Crystals of space group R3: calculated net spin moment per atom and volume per atom

For 10 crystals of space group R3, the net spin moment per atom and volume per atom given below were obtained from PBEsol calculations performed in VASP 6.6.1.

```
crystal     net moment per atom (μB)  volume per atom (Å³)
NbMn2FeO6                        1.1                 10.35
LaFe2BiO6                        0.6                 11.31
Cr2AlCuS6                        0.4                 16.47
TiMnCo2O6                        0.3                  9.48
MnCo3Ge3Pb                       0.3                 13.69
MgCuGeSnO6                       0.1                 10.52
ScRuBi2O6                        0.1                 12.73
AlNiBi2O6                        0.1                 11.17
CaTiFe2O6                        0.0                 10.68
MnBe3Au3Hg                       0.0                 13.98
```

The table reveals no consistent connection between net spin moment per atom and volume per atom. A mean net spin moment per atom of 0.6 μB is found for the 3 crystals that contain iron, against 0.2 μB for the rest.